## Calculated minimum optical phonon frequency, maximum zone-centre phonon frequency without LO shift and mean nearest-neighbour distance for crystals of space group R-3m

For 16 crystals of space group R-3m, the minimum optical phonon frequency, maximum zone-centre phonon frequency without LO shift and mean nearest-neighbour distance were calculated with r2SCAN in the unnamed code. The results are listed in the table below.

```
crystal,min. optical phonon at Γ (cm⁻¹),"max. phonon at Γ, no LO shift (cm⁻¹)",mean nearest-neighbour distance (Å)
Sr3Nb2O8,-104.1,881,1.986
Sn8Te4SeS3,-75.4,153,3.002
GaSb,41.9,247,2.566
Y3In2N5,71.0,584,2.392
GaIn4N5,72.8,587,2.274
Al2In2CoAu,76.5,344,2.529
Zn2GaIn3O8,81.6,624,2.040
ThB2C,96.0,1314,1.780
YAuO2,96.0,658,2.085
KLuS2,100.6,286,2.821
Sc4InN5,101.6,660,2.256
CuPt,111.8,238,2.646
ZrTaGe2,123.6,248,2.650
ZrNbC2,162.0,682,2.277
ScTaC2,175.0,725,2.246
Al2PN,197.2,513,2.222
```

- As a rule, a larger mean nearest-neighbour distance goes with a lower maximum zone-centre phonon frequency without LO shift, though not in every case.
- ZrNbC2 and Al2PN run against this tendency. Although the mean nearest-neighbour distance of ZrNbC2 is larger, 2.277 Å as against 2.222 Å, its maximum zone-centre phonon frequency without LO shift (682 cm⁻¹) is higher than that of Al2PN (513 cm⁻¹).
- The tendency is also broken by ScTaC2 and Zn2GaIn3O8. Although the mean nearest-neighbour distance of ScTaC2 is larger, at 2.246 Å against 2.040 Å, its maximum zone-centre phonon frequency without LO shift of 725 cm⁻¹ is higher than the 624 cm⁻¹ of Zn2GaIn3O8.

Negative entries in the phonon table stand for imaginary frequencies, which indicate that the structure is unstable in the given form.